Table of change in volume per atom, density of states near the Fermi level and substitution energy for gallium-doped crystals that contain carbon

15 gallium-doped crystals that contain carbon listed. Their change in volume per atom, density of states near the Fermi level and substitution energy were calculated with PBEsol, run in the unnamed plane-wave code.

| crystal | crystal structure | defect | change in volume (%) | DOS within 0.4 eV of the Fermi level (states/eV per atom) | substitution energy (eV) |
|---|---|---|---|---|---|
| Si3Ge2SnC2 | P3m1 | Ga-doped, cell of 32 atoms | -2.1 | 0.1 | -0.9 |
| Si2Ge2SnC | Cm | Ga-doped, cell of 36 atoms | -1.5 | 0.2 | -0.5 |
| GeSn6C5 | P3m1 | Ga-doped, cell of 36 atoms | -1.4 | 0.1 | -1.5 |
| Zr2InC | P6_3/mmc | Ga-doped, cell of 32 atoms | -0.8 | 0.3 | 0.1 |
| SiGe6C | P3m1 | Ga-doped, cell of 32 atoms | -0.3 | 0.1 | 0.1 |
| Ti3AlC | Pm-3m | Ga-doped, cell of 40 atoms | -0.2 | 0.7 | -0.2 |
| TaC | rock salt | Ga-doped, cell of 54 atoms | -0.1 | 0.3 | 3.7 |
| TiV3Al2C2 | P3m1 | Ga-doped, cell of 32 atoms | -0.1 | 0.5 | -0.1 |
| Si6GeC5 | Pmm2 | Ga-doped, cell of 48 atoms | 0.8 | 0.1 | 0.7 |
| WMoSi2C4 | P3m1 | Ga-doped, cell of 32 atoms | 1.0 | 0.4 | 1.7 |
| Zr2TaSiC4 | P3m1 | Ga-doped, cell of 32 atoms | 1.1 | 0.3 | 0.3 |
| WSiC2 | R3m | Ga-doped, cell of 28 atoms | 1.4 | 0.4 | 1.1 |
| Th3B2C3 | P2/m | Ga-doped, cell of 32 atoms | 1.7 | 0.4 | 0.9 |
| B13C2 | R-3m | Ga-doped, cell of 60 atoms | 2.2 | 0.2 | 2.4 |
| Si6GeC3 | Cm | Ga-doped, cell of 30 atoms | 6.2 | 0.2 | 0.6 |

Substitution energy and change in volume per atom tend to rise together here. There are exceptions. One case that does not fit: Ga-doped TaC against Ga-doped Si6GeC3. The substitution energy of Ga-doped TaC is higher (3.7 eV against 0.6 eV). Its change in volume per atom is smaller (-0.1 % against 6.2 %). Only neutral defects are considered. Atoms are exchanged with the pure elements.